For 9 crystals of 5 elements, I calculated band gaps with r2SCAN+D4 in the unnamed plane-wave code, and the table collects them. All calculations start from structures already relaxed with r2SCAN. Mean atomic mass in the table comes from the formula, not from the calculations.

| crystal | structure | mean atomic mass (u) | band gap (eV) |
|---|---|---|---|
| CuAg2C3S3N3 | Cm | 38 | 2.377 |
| Li2AlInSeS3 | P1 | 41 | 3.217 |
| CuAg2Se3C3N3 | Cm | 50 | 2.027 |
| Mg4ZnHgSe2S4 | Cm | 54 | 2.018 |
| Al4Ga2In2As5N3 | Pm | 56 | 0.000 |
| Mg3Zn2HgSe2S4 | Cm | 58 | 1.793 |
| MgZn4HgSe2S4 | Cm | 64 | 1.535 |
| Mg2ZnCd2HgTe6 | P1 | 109 | 1.365 |
| Mg2ZnCd2HgTe6 | C2 | 109 | 1.363 |

Li2AlInSeS3 has the largest band gap here (3.217 eV), and Al4Ga2In2As5N3 the smallest (0.000 eV). By and large, the band gap is smaller for crystals whose mean atomic mass is higher. MgZn4HgSe2S4 goes against this: its mean atomic mass is higher than that of Al4Ga2In2As5N3 (64 u against 56 u), yet its band gap is larger, 1.535 eV against 0.000 eV. If you take the 5 crystals that contain sulfur, their band gap averages 2.188 eV, while the rest come to 1.189 eV.